## Mean nearest-neighbour distance and band gap of crystals that contain aluminium

The table lists 11 crystals that contain aluminium. For each crystal it gives the mean nearest-neighbour distance and band gap. All values were calculated with PW91 in ABINIT.

| crystal | structure | mean nearest-neighbour distance (Å) | band gap (eV) |
|---|---|---|---|
| AlAgTe2 | P-3m1 | 2.898 | 0.00 |
| NbAl3 | I4/mmm | 2.726 | 0.00 |
| Sc2AlN3 | Immm | 2.139 | 0.53 |
| AlIn2N3 | Immm | 2.183 | 0.69 |
| Al2GaInN4 | P3m1 | 1.948 | 1.09 |
| Al4AsP3 | Amm2 | 2.394 | 1.38 |
| Al3AsP2 | P3m1 | 2.399 | 1.40 |
| GaAlP2 | P-4m2 | 2.382 | 1.64 |
| YAl2GaN4 | P3m1 | 1.963 | 1.85 |
| NbAlO4 | P-4m2 | 1.910 | 2.20 |
| ScAl2GaN4 | P3m1 | 1.943 | 2.83 |

Compare Al2GaInN4 with ScAl2GaN4. Their mean nearest-neighbour distances are close, 1.948 Å and 1.943 Å. Their band gaps are not, 1.09 eV and 2.83 eV. The band gap mostly falls as the mean nearest-neighbour distance grows. A few crystals may break this pattern. An exception: Al3AsP2 has a mean nearest-neighbour distance of 2.399 Å, above the 2.139 Å of Sc2AlN3. Its band gap, 1.40 eV, is larger than the 0.53 eV of Sc2AlN3. Another exception follows from GaAlP2 and Al2GaInN4. For GaAlP2, the mean nearest-neighbour distance is 2.382 Å. For Al2GaInN4, it is 1.948 Å. So GaAlP2 has the larger mean nearest-neighbour distance. The band gap of GaAlP2, however, is larger: 1.64 eV against 1.09 eV. Among the crystals here, 4 contain gallium. For these, the band gap averages 1.85 eV. For all others it averages 0.89 eV.

The band gaps here come from PW91. Such band gaps are usually smaller than measured ones.